This entry records band gap, mean nearest-neighbour distance and maximum atomic spin moment for 9 crystals that contain oxygen. None of the values are measured: each comes from a vdW-DF calculation in SIESTA.

```
crystal           structure  band gap (eV)  mean nearest-neighbour distance (Å)  max. spin moment of an atom (μB)
LiV2O4               P2_1/m            0.0                                 1.95                               1.4
LiV2O4               spinel            0.0                                 1.99                               1.4
VAlO3      cubic perovskite            0.0                                 1.98                               2.4
LiV2O4                 P2/m            0.0                                 2.02                               1.5
Mn2BiSbO6                Cm            0.0                                 2.03                               3.8
TiVO4                Pmn2_1            0.0                                 1.92                               1.0
Ti2BiSbO6                Cm            0.0                                 2.01                               0.7
VWO5                     Cc            0.2                                 1.82                               0.9
V2Mn2O7                C2/m            0.6                                 1.81                               4.4
```

The mean nearest-neighbour distance is largest for Mn2BiSbO6 (2.03 Å) and smallest for V2Mn2O7 (1.81 Å). Band gap and mean nearest-neighbour distance broadly run against each other here: a larger band gap usually comes with a smaller mean nearest-neighbour distance.